Calculated values of formation energy and volume per atom are reported here for 6 crystals that contain lithium. They were obtained with UPET at the PET-OMat-S level. The mean atomic mass requires no calculation, being determined by the composition of each crystal.

| crystal | formation energy (eV/atom) | mean atomic mass (u) | volume per atom (Å³) |
|---|---|---|---|
| LiMg (WC type) | -0.035 | 16 | 21.12 |
| LiMgGa2Ge2 (P3m1) | -0.144 | 53 | 18.81 |
| LiBe4Ag3P4 (I4mm) | -0.198 | 41 | 14.20 |
| Li4Ag2BiSb (P-4m2) | -0.400 | 72 | 19.23 |
| LiFeP (P4/nmm) | -0.670 | 31 | 13.30 |
| Rb2LiVS4 (Fddd) | -1.202 | 45 | 29.22 |

The values of volume per atom span the interval between 13.30 Å³, for LiFeP, and 29.22 Å³, for Rb2LiVS4. The volume per atom and the mean atomic mass do not appear to be correlated in any obvious way for these crystals.